Calculations with PET-OMat-S in UPET gave the substitution energy and change in volume per atom of 10 aluminium-doped crystals, which are listed in the table.

| crystal | crystal structure | defect | substitution energy (eV) | change in volume (%) |
|---|---|---|---|---|
| MgZnO2 | P3m1 | Al-doped, cell of 32 atoms | -2.447 | -0.2 |
| Hf3Ge3N8 | P-6 | Al-doped, cell of 28 atoms | -1.377 | 0.1 |
| TiSiC2 | P3m1 | Al-doped, cell of 36 atoms | 0.581 | 0.6 |
| Si4GeC3 | P-43m | Al-doped, cell of 32 atoms | 0.185 | 0.7 |
| YScSi2O7 | C2 | Al-doped, cell of 33 atoms | 1.726 | 1.3 |
| CaZn2Sb2 | P-3m1 | Al-doped, cell of 30 atoms | 0.268 | 0.5 |
| Co3Ni2Si10 | Immm | Al-doped, cell of 30 atoms | 3.167 | 3.6 |
| Si5Sn | P-3m1 | Al-doped, cell of 36 atoms | 0.402 | 0.4 |
| ZnBeSe2 | I-42d | Al-doped, cell of 32 atoms | 0.696 | 0.1 |
| LiC | Immm | Al-doped, −1.5% biaxial strain in the (100) plane, cell of 32 atoms | 2.816 | 4.1 |

The substitution energy mostly rose with the change in volume per atom across the table. Al-doped Si4GeC3 and Al-doped ZnBeSe2 went against this tendency. Al-doped Si4GeC3 had the larger change in volume per atom (0.7 % against 0.1 %), yet its substitution energy (0.185 eV) was lower than that of Al-doped ZnBeSe2 (0.696 eV). Across the table, the change in volume per atom ranged from -0.2 % for Al-doped MgZnO2 to 4.1 % for Al-doped LiC. The mean change in volume per atom was 0.1 % for the 3 crystals that contain zinc and 1.5 % for all other entries. The defects were neutral, and their energies refer to atoms exchanged with the pure elements.